## Volumes per atom of crystals that contain gallium

Calculated values of the volumes per atom for 11 crystals that contain gallium are collected in the table. The calculations used PBE in the unnamed code. One column is not a calculated result: the mean atomic mass, which is fixed by the formula.

| crystal | volume per atom (Å³) | mean atomic mass (u) |
|---|---|---|
| GaPbI3 (cubic perovskite) | 50.7 | 132 |
| Ga2InAs3 (Cmc2_1) | 25.5 | 80 |
| Ga2GeO5 (Pmc2_1) | 12.5 | 37 |
| ScGa4 (P4/mmm) | 20.4 | 65 |
| GaSb (I4mm) | 26.4 | 96 |
| Ga2O3 (I4/mmm) | 13.2 | 37 |
| GaSn2 (I4/mmm) | 25.1 | 102 |
| AlGaOs (I4mm) | 14.2 | 96 |
| GaH (P6/mmm) | 11.8 | 35 |
| Sc2GaS (P6/mmm) | 26.9 | 48 |
| Ga3InN4 (Pm-3m) | 10.7 | 48 |

On the whole, the mean atomic mass is higher where the volume per atom is larger. Against this tendency, Sc2GaS has a larger volume per atom than AlGaOs (26.9 Å³ against 14.2 Å³) and still a lower mean atomic mass (48 u against 96 u). Although GaSb and Sc2GaS match closely in volume per atom, at 26.4 Å³ and 26.9 Å³, their mean atomic mass is clearly different, 96 u against 48 u.